Listed below are 13 crystals that contain indium together with their formation energy and mean nearest-neighbour distance. These values were obtained from PBEsol calculations in VASP.

| crystal | structure | formation energy (eV/atom) | mean nearest-neighbour distance (Å) |
|---|---|---|---|
| Sc3Al3In2N8 | C2/m | -1.134 | 2.1062 |
| Y3In2N5 | Immm | -1.057 | 2.3809 |
| ZnIn3Se3S | Pm-3m | -0.424 | 2.8131 |
| SrIn3 | P6_3/mmc | -0.363 | 3.1923 |
| V3In3N8 | P-6 | -0.299 | 1.8442 |
| Al5Ga3In2Sb10 | Pm | -0.088 | 2.6696 |
| InAg5AuSn | I2_12_12_1 | -0.061 | 2.9236 |
| InAu3BiSb | Cmme | -0.059 | 2.7959 |
| In4BiSb2P | Pmm2 | -0.034 | 2.7476 |
| AlGaInSb2As | C222 | 0.024 | 2.7322 |
| LiMn6In3Sb3 | P-6m2 | 0.034 | 2.6442 |
| In3Cu | P3m1 | 0.101 | 2.8964 |
| AlIn7Sb5N3 | P3m1 | 0.209 | 2.4266 |

The mean nearest-neighbour distance and the formation energy of these crystals do not appear to be related in any clear way.